Table of defect formation energy, gap between filled and empty levels and maximum atomic spin moment for point defects in crystals that contain oxygen

This section records the defect formation energy, gap between filled and empty levels and maximum atomic spin moment calculated for 9 point defects in crystals that contain oxygen. All values came from LDA calculations carried out in SIESTA.

```
crystal    crystal structure                                      defect  defect formation energy (eV)  gap between filled and empty levels (eV)  max. spin moment of an atom (μB)
SiO2                P4_32_12                Si vacancy, cell of 23 atoms                        16.172                                     1.029                              0.91
Al2O3                   C2/m  Al vacancy (6-fold site), cell of 29 atoms                        13.384                                     0.000                              0.46
Be5CdO6                   Cm  Be vacancy (site 1 of 5), cell of 35 atoms                         8.797                                     0.000                              0.32
LiAlO2                  R-3m            F interstitial, cell of 29 atoms                         2.128                                     1.003                              0.47
TaAlSi2O8              I-4m2  Si vacancy (site 2 of 2), cell of 23 atoms                        11.678                                     0.527                              0.93
GaInO3                   R3c                Ga vacancy, cell of 39 atoms                         9.951                                     0.000                              0.34
LiNbO3                   R3c            F interstitial, cell of 41 atoms                        −0.073                                     0.478                              0.38
K2SnO3                  Pnma                Sn vacancy, cell of 23 atoms                         8.208                                     0.000                              0.43
NaIO4                 I4_1/a                 I vacancy, cell of 23 atoms                         2.952                                     0.379                              0.47
```

The gap between filled and empty levels and the maximum atomic spin moment generally rose together: a larger gap between filled and empty levels mostly went with a larger maximum atomic spin moment. Compared with the Al vacancy in Al2O3, the F interstitial in LiNbO3 had a larger gap between filled and empty levels, 0.478 eV against 0.000 eV, and yet a smaller maximum atomic spin moment, 0.38 μB against 0.46 μB, contrary to the tendency.